Crystals that contain oxygen compared by density, mean nearest-neighbour distance and minimum direct gap

The table below lists the density, mean nearest-neighbour distance and minimum direct gap of 10 crystals that contain oxygen, calculated with HSE06 in VASP.

```
crystal              density (g/cm³)  mean nearest-neighbour distance (Å)  minimum direct gap (eV)
GeO2 (P3_121)                   4.12                                1.736                      5.6
CdO (wurtzite)                  6.46                                2.201                      1.1
SiGe6O8 (F-43m)                 4.05                                1.819                      3.7
LaCuO2 (P6_3/mmc)               5.38                                1.971                      4.0
Rb2Li2Br2O (I4/mmm)             3.48                                2.606                      3.4
Mg5CdO6 (P-6m2)                 3.82                                2.059                      3.3
AlBiO3 (R-3c)                   8.84                                1.999                      3.7
BaCaSn2O6 (P4/mmm)              6.29                                2.199                      3.1
BeO (P4_2/mnm)                  2.93                                1.613                      9.2
La2MgGeO6 (R-3)                 6.70                                2.013                      6.3
```

Minimum direct gap and mean nearest-neighbour distance tend to move in opposite directions here, with some exceptions. One exception: La2MgGeO6 has the larger minimum direct gap (6.3 eV against 3.7 eV for SiGe6O8), yet its mean nearest-neighbour distance (2.013 Å) is larger than that of SiGe6O8 (1.819 Å). Some of these crystals exist only on paper, and calculations like these do not tell which ones can be made.